# Computed maximum shift of a host atom, defect formation energy and outward shift of the neighbours for a set of point defects in crystals that contain germanium

Each row gives the maximum shift of a host atom, defect formation energy and outward shift of the neighbours of one of 10 point defects in crystals that contain germanium, as calculated with PBEsol in GPAW 26.7.0.

```
crystal     crystal structure                                               defect  max. shift of a host atom (Å)  defect formation energy (eV)  mean outward shift of neighbours (Å)
SiGe                       Cm           Ge vacancy (site 1 of 6), cell of 35 atoms                           2.11                           2.9                                -0.616
Ge                   P6_3/mmc           Ge vacancy (site 1 of 2), cell of 31 atoms                           0.49                           2.1                                -0.316
Si2GeC                   P3m1            C vacancy (site 1 of 2), cell of 31 atoms                           1.15                           1.1                                -0.243
Ge3As4                   P31c           As vacancy (site 3 of 4), cell of 27 atoms                           0.61                           1.0                                -0.224
Ge3PbTe4                   Cm    Pb-on-Te antisite (site 2 of 3), cell of 24 atoms                           0.13                           1.6                                -0.046
SiGe5N8                  R-3m  N vacancy (next to 3 Ge and 1 Si), cell of 27 atoms                           0.16                           2.6                                -0.005
Si5GeSnC5                  Cm            C vacancy (site 3 of 3), cell of 35 atoms                           0.40                           0.2                                 0.057
Si4GeSn2C5                 Cm    Ge-on-Si antisite (site 1 of 4), cell of 24 atoms                           0.09                           1.3                                 0.073
Mg2SiGeN4                  Pc    Ge-on-Mg antisite (site 2 of 2), cell of 32 atoms                           0.46                           4.1                                 0.120
Si3GeSnC3                P3m1           Si vacancy (site 3 of 3), cell of 31 atoms                           0.25                           4.0                                 0.240
```

Of all entries, the Ge-on-Mg antisite in Mg2SiGeN4 has the highest defect formation energy, at 4.1 eV, and the C vacancy in Si5GeSnC5 the lowest, at 0.2 eV. No clear link between defect formation energy and outward shift of the neighbours appears here. Defect energies: neutral defects, with atoms exchanged with the pure elements.